Calculated density and volume per atom of crystals of space group P2_1/c

Listed below are the density and volume per atom of 9 crystals of space group P2_1/c. The numbers come from calculations with SevenNet-l3i5 as the method and SevenNet 0.13.0 as the code. Mean atomic masses were worked out from the formulas and do not depend on the method of calculation.

| crystal | density (g/cm³) | volume per atom (Å³) | mean atomic mass (u) |
|---|---|---|---|
| Ni3P2O8 | 4.242 | 11.020 | 28 |
| HfVO4 | 7.058 | 11.505 | 49 |
| FeAsSe | 7.266 | 15.977 | 70 |
| Bi2O3 | 9.036 | 17.126 | 93 |
| Ba2As2O5 | 4.979 | 18.697 | 56 |
| Ba2Sb2O5 | 5.818 | 18.970 | 66 |
| Ba2Bi2O5 | 7.136 | 19.975 | 86 |
| RuSbTe | 8.563 | 22.650 | 117 |
| IrBi2 | 13.140 | 25.702 | 203 |

The mean atomic mass and the volume per atom move mostly in the same direction: a higher mean atomic mass usually goes with a larger volume per atom. The tendency does not hold for FeAsSe compared with Ba2As2O5. With 70 u its mean atomic mass is higher than the 56 u of Ba2As2O5, while its volume per atom of 15.977 Å³ is smaller than 18.697 Å³. The series Ba2As2O5 18.697 Å³, Ba2Sb2O5 18.970 Å³, Ba2Bi2O5 19.975 Å³ replaces one element by the next one down its group at each step, and the volume per atom increases every time.